Table of calculated mean nearest-neighbour distance, Young's modulus and Poisson's ratio for crystals that contain molybdenum

Listed below are the mean nearest-neighbour distance, Young's modulus and Poisson's ratio of 17 crystals that contain molybdenum, as calculated with PBEsol using the unnamed plane-wave code. The mean atomic mass depends only on the chemical formula and is therefore not a result of the calculations.

```
crystal     structure  mean nearest-neighbour distance (Å)  mean atomic mass (u)  Young's modulus (GPa)  Poisson's ratio
Ta3Mo          P4/mmm                               2.8041                159.70                    165            0.377
AgMo3      Cu3Au type                               2.7911                 98.93                    259            0.324
Nb5WMo4        P4/mmm                               2.7668                103.22                    231            0.336
Ta5Mo3         P4/mmm                               2.7518                149.07                    180            0.372
Ta2NbWMo2        Cmm2                               2.7454                138.42                    223            0.348
Pt5Mo           P-62m                               2.7436                178.56                    212            0.381
LiTa2Mo       Heusler                               2.7433                116.20                    115            0.390
TiNbRuMo        F-43m                               2.7048                 84.45                    257            0.313
Al5RhWMo       P4/mmm                               2.6977                 64.70                    180            0.321
TiMo3            P2/m                               2.6653                 83.93                    239            0.331
V3Mo5           Im-3m                               2.6515                 79.07                    255            0.333
Ti3Ni2Mo       P4/mmm                               2.6025                 59.49                    135            0.369
Ni2Mo            Immm                               2.5185                 71.11                    283            0.319
NbMoSiC          P3m1                               2.2908                 57.24                    209            0.355
Mo2SiC          P-6m2                               2.2798                 58.00                    404            0.255
WMoSiN           Pmm2                               2.2550                 80.47                    266            0.336
NbMoN2           Pnnm                               2.1819                 54.22                    502            0.265
```

- In general, a higher Poisson's ratio is accompanied by a lower Young's modulus.
- Counter to this tendency, the Young's modulus of Nb5WMo4 (231 GPa) is higher than that of Al5RhWMo (180 GPa), even though the Poisson's ratio of Nb5WMo4 is higher (0.336 vs 0.321).
- A further exception is found for Pt5Mo and Ti3Ni2Mo: Pt5Mo has the higher Poisson's ratio of the two (0.381 against 0.369), yet its Young's modulus (212 GPa) is higher than that of Ti3Ni2Mo (135 GPa).
- With 502 GPa, NbMoN2 has the highest Young's modulus of all crystals in the table, whereas the Young's modulus of LiTa2Mo is lowest, at 115 GPa.